Table of Fermi velocity and density of states near the Fermi level for crystals of three elements

For 14 crystals of three elements, the Fermi velocity and density of states near the Fermi level were calculated with SCAN using VASP 6.6.1. The values are given below. All structures were relaxed with LDA before these calculations were carried out. Unlike the other columns, the mean atomic mass is taken from the formula rather than from the calculations.

```
crystal  structure  mean atomic mass (u)  mean Fermi velocity (×10⁵ m/s)  DOS within 0.2 eV of the Fermi level (states/eV per atom)
TiTaN2       P-6m2                 64.21                           3.966                                                       0.42
La2ScTi       Pmm2                 92.66                           1.794                                                       1.37
AlWN2         Pmm2                 59.71                           5.638                                                       0.22
La2ScHf       Pmm2                125.32                           2.038                                                       1.48
HfMoN2       P-6m2                 75.61                           2.953                                                       0.55
WMoN2         Pmm2                 76.95                           5.934                                                       0.49
ZrTaN2       P-6m2                 75.05                           4.669                                                       0.35
TaNbN2       P-6m2                 75.47                           4.784                                                       0.17
La2ScV        Pmm2                 93.43                           3.004                                                       0.97
RuWN2         Pmm2                 78.23                           3.313                                                       0.45
LiVS2        P-3m1                 30.50                           3.144                                                       0.41
La2ScTa       Pmm2                125.93                           2.706                                                       1.13
HfTaN2       P-6m2                 96.86                           5.144                                                       0.31
TaMoN2       P-6m2                 76.23                           3.594                                                       0.53
```

The highest Fermi velocity in the table is found for WMoN2 (5.934 ×10⁵ m/s), and the lowest Fermi velocity for La2ScTi (1.794 ×10⁵ m/s). Where a crystal has a higher Fermi velocity than another, its density of states near the Fermi level is in most cases lower. Exceptions exist, such as WMoN2 compared with ZrTaN2. The Fermi velocity of WMoN2 (5.934 ×10⁵ m/s) is higher than that of ZrTaN2 (4.669 ×10⁵ m/s), but its density of states near the Fermi level (0.49 states/eV per atom) is higher than 0.35 states/eV per atom. A further exception is found for TaMoN2 and LiVS2: TaMoN2 has the higher Fermi velocity of the two (3.594 ×10⁵ m/s against 3.144 ×10⁵ m/s), yet its density of states near the Fermi level is higher (0.53 states/eV per atom against 0.41 states/eV per atom). Averaged over the 4 crystals that contain lanthanum, the Fermi velocity comes to 2.385 ×10⁵ m/s, while the other crystals give a mean of 4.314 ×10⁵ m/s. A steady increase in Fermi velocity is seen when one element is replaced by the next one down its group: TiTaN2 3.966 ×10⁵ m/s, ZrTaN2 4.669 ×10⁵ m/s, HfTaN2 5.144 ×10⁵ m/s.